Calculations with PBEsol in Quantum ESPRESSO 7.5 give the band gap and density listed below for 19 crystals that contain barium.

| crystal | structure | band gap (eV) | density (g/cm³) |
|---|---|---|---|
| BaSr2Al3Si3H3 | R3 | 0.5 | 3.492 |
| BaSrSi4 | C222_1 | 0.0 | 3.936 |
| Ba2CoB6O12 | R-3 | 0.0 | 4.151 |
| BaSe2 | Cmcm | 0.0 | 4.860 |
| BaMg2O3 | Immm | 3.1 | 4.910 |
| BaSrO4 | I422 | 2.4 | 5.388 |
| BaSr2Zr2Nb2O12 | R3m | 2.2 | 5.432 |
| BaCaZr2O6 | I-42m | 3.7 | 5.506 |
| BaSr2Nb3O9 | P4/mmm | 0.0 | 6.177 |
| BaNiO3 | P6_3mc | 1.1 | 6.215 |
| BaZn2As2 | I4/mmm | 0.0 | 6.265 |
| Ba2TiNbO6 | Fm-3m | 0.0 | 6.488 |
| BaGeO3 | R-3m | 2.0 | 6.611 |
| BaWMoPbO8 | I-4 | 3.4 | 6.670 |
| BaHfAl2O6 | I-42m | 3.5 | 7.227 |
| Ba2TaAlO6 | Fm-3m | 3.7 | 7.681 |
| BaSrHf2O6 | Cmmm | 3.6 | 8.009 |
| BaPtSi | P2_13 | 0.0 | 8.262 |
| BaPb3 | R-3m | 0.0 | 9.708 |

Knowing the density of a crystal in this table gives no clear indication of its band gap. For BaSe2 and BaMg2O3, the density is nearly equal (4.860 g/cm³ and 4.910 g/cm³), while the band gap differs markedly (0.0 eV and 3.1 eV). The density ranges from 3.492 g/cm³ for BaSr2Al3Si3H3 to 9.708 g/cm³ for BaPb3.

It should be noted that PBEsol tends to give band gaps smaller than those measured.